### Crystals of space group Fm-3m that contain oxygen and their calculated density of states near the Fermi level, maximum atomic spin moment and degree of spin polarisation near the Fermi level

Let's start with the table. It holds the density of states near the Fermi level, maximum atomic spin moment and degree of spin polarisation near the Fermi level of 12 crystals of space group Fm-3m that contain oxygen, all computed with PBEsol in the unnamed code.

```json
[
  {"crystal": "La2TiMnO6", "DOS within 0.2 eV of the Fermi level (states/eV per atom)": 0.294, "max. spin moment of an atom (μB)": 1.161, "degree of spin polarisation (%)": 96},
  {"crystal": "La2TiFeO6", "DOS within 0.2 eV of the Fermi level (states/eV per atom)": 0.260, "max. spin moment of an atom (μB)": 3.356, "degree of spin polarisation (%)": 92},
  {"crystal": "Ba2ZrRuO6", "DOS within 0.2 eV of the Fermi level (states/eV per atom)": 0.253, "max. spin moment of an atom (μB)": 1.052, "degree of spin polarisation (%)": 88},
  {"crystal": "Ba2ScRuO6", "DOS within 0.2 eV of the Fermi level (states/eV per atom)": 0.288, "max. spin moment of an atom (μB)": 1.463, "degree of spin polarisation (%)": 43},
  {"crystal": "Sr2ScRuO6", "DOS within 0.2 eV of the Fermi level (states/eV per atom)": 0.326, "max. spin moment of an atom (μB)": 1.308, "degree of spin polarisation (%)": 25},
  {"crystal": "K2TaRuO6", "DOS within 0.2 eV of the Fermi level (states/eV per atom)": 0.441, "max. spin moment of an atom (μB)": 0.729, "degree of spin polarisation (%)": 23},
  {"crystal": "Ca2ScRuO6", "DOS within 0.2 eV of the Fermi level (states/eV per atom)": 0.349, "max. spin moment of an atom (μB)": 1.178, "degree of spin polarisation (%)": 19},
  {"crystal": "Ba2NaRuO6", "DOS within 0.2 eV of the Fermi level (states/eV per atom)": 0.491, "max. spin moment of an atom (μB)": 0.135, "degree of spin polarisation (%)": 18},
  {"crystal": "Ba2RuBO6", "DOS within 0.2 eV of the Fermi level (states/eV per atom)": 0.431, "max. spin moment of an atom (μB)": 1.063, "degree of spin polarisation (%)": 12},
  {"crystal": "Ca2GaOsO6", "DOS within 0.2 eV of the Fermi level (states/eV per atom)": 0.326, "max. spin moment of an atom (μB)": 1.066, "degree of spin polarisation (%)": 8},
  {"crystal": "K2HfRuO6", "DOS within 0.2 eV of the Fermi level (states/eV per atom)": 0.489, "max. spin moment of an atom (μB)": 0.127, "degree of spin polarisation (%)": 8},
  {"crystal": "Sr2VReO6", "DOS within 0.2 eV of the Fermi level (states/eV per atom)": 0.421, "max. spin moment of an atom (μB)": 0.324, "degree of spin polarisation (%)": 3}
]
```

If you sort by density of states near the Fermi level, the maximum atomic spin moment tends to drop as you go along. It is a tendency, not a strict rule. Sr2ScRuO6 and Ba2ZrRuO6 go against the trend. Sr2ScRuO6 has the higher density of states near the Fermi level of the two (0.326 states/eV per atom versus 0.253 states/eV per atom), but its maximum atomic spin moment of 1.308 μB is larger than the 1.052 μB we get for Ba2ZrRuO6.